**Computed band gap, electron affinity and ionisation energy of films with (110) faces**

For 8 films with (110) faces we compute the band gap, electron affinity and ionisation energy with PBEsol+D3 in SIESTA. The table gives the values. The crystal structures stem from an earlier relaxation with PBEsol.

| crystal | crystal structure | film | band gap (eV) | electron affinity (eV) | ionisation energy (eV) |
|---|---|---|---|---|---|
| NaLiAl2Se4(110) | C222_1 | 13.2 Å | 2.47 | 2.8 | 5.300 |
| Ga2BiSb(110) | – | 9 Å, Bi at the surface | 0.36 | 3.6 | 3.939 |
| Ga2SbP(110) | – | 9 Å, P at the surface | 0.41 | 4.3 | 4.742 |
| SiC(110) | zinc blende | 6.2 Å, H-capped | 2.38 | 2.8 | 5.181 |
| Ga2SbAs(110) | – | 9 Å, As at the surface | 0.67 | 4.0 | 4.647 |
| GaN(110) | zinc blende | 9.5 Å | 1.67 | 4.1 | 5.744 |
| GaSb(110) | – | 9 Å, Sb at the surface | 0.58 | 3.9 | 4.437 |
| InAgS2(110) | I-42d | 6.2 Å | 1.62 | 4.3 | 5.867 |

The largest value of the ionisation energy belongs to InAgS2(110) (5.867 eV) and the smallest to Ga2BiSb(110) (3.939 eV). The ionisation energy and the band gap tend to move together: where the ionisation energy is higher, the band gap is usually larger too. InAgS2(110) departs from this tendency. Its ionisation energy is higher than that of NaLiAl2Se4(110) (5.867 eV against 5.300 eV), but its band gap is smaller (1.62 eV against 2.47 eV).